The table below gathers 16 crystals of space group P4/mmm and gives their elastic constant C44, transverse speed of sound and elastic constant C12, all calculated with PET-OMat-S in UPET 0.3.1.

```
crystal     C44 (GPa)  transverse speed of sound (km/s)  C12 (GPa)
LiBi                5                              1.04         32
CaPbBi2            17                              1.04         35
NiHg2              28                              1.54         29
LaGa5Pt            47                              2.37         22
CoNi2RuSi8         64                              3.09        140
CoCu2Ag            65                              2.21         79
Ta2WMo3            72                              2.50        163
ZnAl3Pt12          94                              2.02        175
Al3Ni12Hg         101                              2.86        150
CoNi2Pt3          110                              2.37        106
Ni6PdPt           113                              2.74        160
Co2NiPt           130                              2.82        158
BaHfAl2O6         132                              3.98        167
TiCrC2            135                              5.24        164
Rh2WMo            177                              3.22         95
TaRh6W            186                              3.25        191
```

There is a general trend linking the two properties. Crystals whose transverse speed of sound is higher mostly have an elastic constant C44 that is higher too. CoNi2RuSi8 and CoNi2Pt3 go against the tendency: CoNi2RuSi8 has the higher transverse speed of sound of the two (3.09 km/s against 2.37 km/s), while its elastic constant C44 is lower (64 GPa against 110 GPa). A second exception involves LaGa5Pt and ZnAl3Pt12: LaGa5Pt has the higher transverse speed of sound, 2.37 km/s against 2.02 km/s, yet its elastic constant C44 is lower, at 47 GPa compared with 94 GPa for ZnAl3Pt12.